Below are 8 crystals that contain nickel. Their formation energy, volume per atom and maximum atomic spin moment were calculated using PBE as implemented in VASP 6.6.1.

```
crystal     structure  formation energy (eV/atom)  volume per atom (Å³)  max. spin moment of an atom (μB)
TaNiP            Pnma                      -0.762                  13.0                              0.00
LaTl4NiAu        Pnma                      -0.172                  24.3                              0.00
TlNi2Sb        Cmc2_1                       0.065                  17.4                              0.00
Co8Ni4As4P       I4/m                      -0.239                  11.7                              0.01
Mn3Co2Ni        P-3m1                      -0.036                  12.0                              3.20
Mn3Ni9Ge4      P4/mmm                      -0.206                  11.9                              3.29
Fe5NiO8         F-43m                      -1.155                  10.5                              3.53
Fe5NiO8          R-3m                      -1.032                  10.7                              3.78
```

The volume per atom generally follows the formation energy: where one is higher, the other is usually larger. The tendency does not hold for Mn3Ni9Ge4 against TaNiP: the formation energy is higher for Mn3Ni9Ge4 (-0.206 eV/atom against -0.762 eV/atom), whereas its volume per atom is smaller (11.9 Å³ against 13.0 Å³).